Computed change in volume per atom and distance to the site's neighbours for point defects in crystals that contain bismuth

This table collects the change in volume per atom and distance to the site's neighbours of 13 point defects in crystals that contain bismuth. Each value was calculated in CP2K with LDA.

| crystal | crystal structure | defect | change in volume (%) | mean distance to neighbours (Å) |
|---|---|---|---|---|
| InBi | zinc blende | Pb-doped, cell of 32 atoms | 0.97 | 2.9616 |
| In2SnBi2 | C2/m | Tl-doped, cell of 30 atoms | 0.30 | 3.1225 |
| GeBi2Sb2Te7 | P3m1 | Zr-doped, cell of 36 atoms | -0.26 | 2.9159 |
| Bi3Sb3Te8Se | Cm | Sn-doped, cell of 30 atoms | -0.74 | 3.0984 |
| Bi2Te2S | R-3m | Sb-doped, cell of 35 atoms | -0.78 | 2.9678 |
| Ge2BiSbTe5 | Cm | Cd-doped, cell of 36 atoms | -0.81 | 2.9965 |
| La4Bi3 | I-43d | Y-doped, cell of 28 atoms | -0.98 | 3.4320 |
| BiSb5Te6Se3 | Cm | Zn-doped, cell of 30 atoms | -1.42 | 2.8829 |
| SnBiSbSe4 | R3m | As-doped, cell of 28 atoms | -1.64 | 2.9299 |
| In2BiF | P4/nmm | 25% Se | -1.77 | 2.8634 |
| Pb2Bi2Te5 | P-3m1 | 12.5% Ga | -1.77 | 2.7851 |
| BiSb3Se6 | R3m | 16.7% P | -4.38 | 2.7035 |
| BiSbTe2Se | Pm | 25% P | -7.16 | 2.7141 |

The table shows a tendency for the change in volume per atom to be larger in crystals whose distance to the site's neighbours is larger. The comparison of Y-doped La4Bi3 with Pb-doped InBi departs from the trend: the distance to the site's neighbours is 3.4320 Å for Y-doped La4Bi3 and 2.9616 Å for Pb-doped InBi, but the change in volume per atom is -0.98 % and 0.97 %, so Y-doped La4Bi3 has the smaller value. Cd-doped Ge2BiSbTe5 and Zr-doped GeBi2Sb2Te7 form a further exception: the larger distance to the site's neighbours belongs to Cd-doped Ge2BiSbTe5 (2.9965 Å compared with 2.9159 Å), yet its change in volume per atom is smaller (-0.81 % compared with -0.26 %). The largest change in volume per atom in the table belongs to Pb-doped InBi (0.97 %), the smallest to BiSbTe2Se with 25% P (-7.16 %).